Films that contain arsenic: electron affinity, minimum direct gap and ionisation energy

CP2K calculations at the PBE+D4 level provide the electron affinity, minimum direct gap and ionisation energy listed here for 9 films that contain arsenic. Before these calculations, all structures were relaxed with PBE.

```
crystal	crystal structure	film	electron affinity (eV)	minimum direct gap (eV)	ionisation energy (eV)
CdAs(001)	Pbca	4.1 Å	3.39	1.3	4.506
AlGa2As3(11-20)	P3m1	4.1 Å	3.46	1.8	5.232
In2SbAs(100)	Pmn2_1	6.8 Å	4.25	0.4	4.693
In2AsP(11-20)	R3m	8.6 Å	4.00	1.0	5.019
GaCuAsCl(010)	Cc	3.9 Å	3.34	2.2	5.521
Al4InAs2P3(010)	Cm	8.0 Å	4.24	1.5	5.614
InAs(110)	zinc blende	8.7 Å	4.11	0.8	4.917
GaCuAsBr(11-20)	R3m	6.1 Å	4.28	1.1	5.255
Al4SbAsP2(010)	Cm	4.1 Å	3.82	2.1	5.839
```

The largest electron affinity in the table belongs to GaCuAsBr(11-20) (4.28 eV), the smallest to GaCuAsCl(010) (3.34 eV). As a rule, a larger electron affinity goes with a smaller minimum direct gap in this table, though not in every case. Compared with In2AsP(11-20), Al4InAs2P3(010) has the larger electron affinity (4.24 eV against 4.00 eV), yet its minimum direct gap, at 1.5 eV against 1.0 eV, is larger. A further exception is GaCuAsBr(11-20): its electron affinity of 4.28 eV is larger than the 4.11 eV of InAs(110), yet its minimum direct gap, 1.1 eV, is larger than that of InAs(110) (0.8 eV). For In2SbAs(100), electron affinity is 4.25 eV and minimum direct gap is 0.4 eV. For Al4InAs2P3(010), electron affinity is nearly the same at 4.24 eV, while minimum direct gap is clearly different at 1.5 eV.